Below you will find 13 crystals of three elements, each with its elastic constant C12, formation energy and Young's modulus as calculated in SevenNet 0.13.0 with SevenNet-0.

```
crystal,C12 (GPa),formation energy (eV/atom),Young's modulus (GPa)
PrAl2Ag2 (P4/nmm),58.9,-0.3547,39.7
Ta3W2N5 (P-6m2),248.0,-0.6639,320.8
Zr3Hf2N5 (I4/mmm),247.3,-1.7416,263.4
CoCuMo2 (P4/mmm),276.5,0.0847,116.4
HfSi3C4 (P3m1),138.7,-0.2165,185.9
Hf2AlN (R-3m),111.5,-1.1267,138.0
Au2ClO3 (R-3m),46.0,0.0172,28.5
HoPtBi (P4_2/mmc),82.6,-0.8436,58.4
Ti2Cu3Ag (P3m1),127.7,0.0771,30.3
Ge2SnN4 (R3m),131.4,0.0918,222.5
Sr2SbF (P4/mmm),29.9,-2.0450,42.3
Y3GaN4 (R-3m),141.0,-1.2491,120.7
MnFe4W (P6_3mc),140.5,-0.0446,192.7
```

As a rough guide, the crystals whose elastic constant C12 is higher are mostly also the ones whose Young's modulus is higher. An example that does not fit is CoCuMo2, whose elastic constant C12 of 276.5 GPa is higher than the 131.4 GPa of Ge2SnN4, while its Young's modulus, at 116.4 GPa, is lower than the 222.5 GPa of Ge2SnN4. Of the crystals in the table, CoCuMo2 has the highest elastic constant C12 (276.5 GPa) and Sr2SbF the lowest elastic constant C12 (29.9 GPa).